Longitudinal speed of sound, Young's modulus and transverse speed of sound of crystals of space group P-6m2 that contain phosphorus

This table gives calculated values of longitudinal speed of sound, Young's modulus and transverse speed of sound for 14 crystals of space group P-6m2 that contain phosphorus. The calculations were done with MACE-MPA-0 in MACE 0.3.16.

| crystal | longitudinal speed of sound (km/s) | Young's modulus (GPa) | transverse speed of sound (km/s) |
|---|---|---|---|
| Mg3BiAs2P | 3.90 | 28.01 | 1.655 |
| Y4P2Se3 | 4.15 | 42.60 | 1.877 |
| Sr2Au2AsP | 3.59 | 80.25 | 2.036 |
| Y4P2S3 | 5.22 | 67.39 | 2.576 |
| AlInP2 | 5.25 | 67.80 | 2.595 |
| Mg2PCl | 5.91 | 42.15 | 2.715 |
| Ta2P3 | 5.06 | 177.35 | 2.737 |
| Y4P2O3 | 5.76 | 98.11 | 2.806 |
| W2P3 | 5.80 | 216.14 | 2.857 |
| Ta2AsP | 5.35 | 281.02 | 3.063 |
| TaNbP2 | 6.08 | 275.19 | 3.490 |
| Nb2P3 | 6.84 | 203.10 | 3.739 |
| Mo2AsP | 6.83 | 320.34 | 3.929 |
| CrMoP2 | 7.48 | 306.56 | 4.366 |

Of the crystals in the table, Mo2AsP has the highest Young's modulus, at 320.34 GPa, and Mg3BiAs2P has the lowest, at 28.01 GPa. Broadly speaking, where the Young's modulus is higher, the transverse speed of sound is higher as well. Compare Sr2Au2AsP with Mg2PCl. Although Sr2Au2AsP has the higher Young's modulus of the two (80.25 GPa and 42.15 GPa), its transverse speed of sound of 2.036 km/s is lower than the 2.715 km/s of Mg2PCl. Look at Y4P2O3 98.11 GPa, Y4P2S3 67.39 GPa, Y4P2Se3 42.60 GPa. Here one element is replaced by the next one down its group each time, and the Young's modulus goes down with every step.